**Table of band gap and volume per atom for crystals with the cubic perovskite structure**

Calculations with r2SCAN in the unnamed plane-wave code provide the band gap and volume per atom of 11 crystals with the cubic perovskite structure, which are given in the table below.

```
crystal  band gap (eV)  volume per atom (Å³)
BaTlBr3            3.4                  48.3
NaCaI3             3.1                  46.0
RbSrBr3            4.6                  42.0
KSrBr3             4.4                  41.9
CsGeBr3            0.7                  34.1
NaMgBr3            3.7                  29.3
NaZnCl3            2.3                  22.9
YCuSe3             0.0                  21.9
MnTlF3             1.8                  15.2
KVF3               1.6                  14.1
CsVO3              0.1                  12.5
```

A tendency can be seen in the table: a larger band gap mostly comes with a larger volume per atom. Not every pair follows this pattern. For RbSrBr3 the band gap is 4.6 eV and for BaTlBr3 it is 3.4 eV, so RbSrBr3 has the larger band gap, yet the volume per atom of RbSrBr3, 42.0 Å³, is smaller than the 48.3 Å³ of BaTlBr3. Of the crystals in the table, 5 contain bromine. Their mean volume per atom is 39.1 Å³, and that of the others 22.1 Å³. Of the crystals listed, BaTlBr3 has the largest volume per atom, 48.3 Å³, and CsVO3 the smallest, 12.5 Å³.